# Selected films with (010) faces and their calculated density of states near the Fermi level and work function

Listed below are 10 films with (010) faces together with their density of states near the Fermi level and work function. These quantities were computed with r2SCAN+rVV10, and the calculations were run in VASP 6.6.1. The calculations rest on crystal structures obtained beforehand by relaxation with PBE.

| crystal | crystal structure | film | DOS within 0.2 eV of the Fermi level (states/eV per atom) | work function (eV) |
|---|---|---|---|---|
| ZrTi5N6(010) | C2/m | 9.2 Å | 0.36 | 3.173 |
| TiTa4WC6(010) | C2/m | 14.1 Å | 0.35 | 4.077 |
| Ti2Al3Ir(010) | – | 12 Å, Ir at the surface | 0.70 | 4.257 |
| TiAl2(010) | – | 12 Å, Al at the surface | 0.44 | 4.386 |
| ZrP2(010) | Pnma | 3.5 Å | 0.33 | 4.565 |
| TiMo2(010) | Fmmm | 11.4 Å | 1.01 | 4.647 |
| TaW2CN2(010) | Amm2 | 4.4 Å | 0.89 | 4.693 |
| NiPtGe2(010) | Pmc2_1 | 6.1 Å | 0.61 | 4.835 |
| Fe3Co2Ni(010) | Cmmm | 5.8 Å | 0.80 | 4.887 |
| Cu2GeSe3(010) | Imm2 | 5.9 Å | 0.20 | 5.018 |

The largest work function in the table belongs to Cu2GeSe3(010), with 5.018 eV. The smallest work function is that of ZrTi5N6(010), with 3.173 eV. The work function does not follow the density of states near the Fermi level in any recognizable way across the crystals listed. The 5 crystals that contain titanium have a mean work function of 4.108 eV, while the remaining crystals have a mean of 4.800 eV.